For 10 crystals that contain silicon, the volumes per atom were calculated with SIESTA at the vdW-DF-C09 level and are given in the table. The mean atomic mass depends only on the formula and is therefore not a calculated result.

```
crystal                volume per atom (Å³)  mean atomic mass (u)
SiC (NiAs type)                       8.579                  20.0
CuSi2P3 (Imm2)                       18.079                  35.4
Mg2SiO4 (spinel)                      9.544                  20.1
Si3Ge2Sn2C3 (P3m1)                   16.503                  50.3
Ni2SiGe (Pmn2_1)                     12.689                  54.5
SiGePb (C2)                          27.374                 102.6
Si3Ge3N8 (Pm)                        11.609                  29.6
MgSc2SiO6 (P-6m2)                    10.756                  23.8
LiGaSi (half-Heusler)                16.841                  34.9
SiSn (Cm)                            27.390                  73.4
```

Crystals with a higher mean atomic mass mostly also have a larger volume per atom. The trend is broken by Ni2SiGe and CuSi2P3. With 54.5 u, Ni2SiGe has a higher mean atomic mass than CuSi2P3 with 35.4 u, but the volume per atom of Ni2SiGe (12.689 Å³) is smaller than that of CuSi2P3 (18.079 Å³). SiSn has the largest volume per atom (27.390 Å³) and SiC the smallest (8.579 Å³).